### Crystals of space group R3m: densities of states near the Fermi level

This table holds calculated densities of states near the Fermi level for 18 crystals of space group R3m. The calculations used r2SCAN and were run in VASP. All structures had first been relaxed using PBE. Mean atomic mass comes from the chemical formula, not from the calculations.

```
crystal     DOS within 0.2 eV of the Fermi level (states/eV per atom)  mean atomic mass (u)
Cd2AgAuBi2                                                      0.326                   158
InAuTeSe                                                        0.201                   130
Ga2SbAs                                                         0.016                    84
TaC                                                             0.394                    96
SnPbBiSb                                                        0.500                   164
Li2MgGe2Pb                                                      0.181                    65
In2AsN                                                          0.174                    80
HgSnBi2                                                         0.261                   184
TaMoN                                                           0.592                    97
Ga2SbN                                                          0.288                    69
ZnPtAs2                                                         0.500                   103
Li4AlAu2Pb                                                      0.276                    82
HfTi3MoN5                                                       0.454                    49
LuYBiP                                                          0.208                   126
Fe2CoNi                                                         0.906                    57
Al2NiAg                                                         0.448                    55
Ta4Ge3                                                          0.738                   135
Li4GaAu2Pb                                                      0.278                    87
```

Of all crystals listed, Fe2CoNi has the highest density of states near the Fermi level (0.906 states/eV per atom) and Ga2SbAs the lowest (0.016 states/eV per atom). No clear link between the mean atomic mass and the density of states near the Fermi level is seen here. Of the crystals listed, 3 contain tantalum. Their mean density of states near the Fermi level is 0.575 states/eV per atom, against 0.334 states/eV per atom for the others.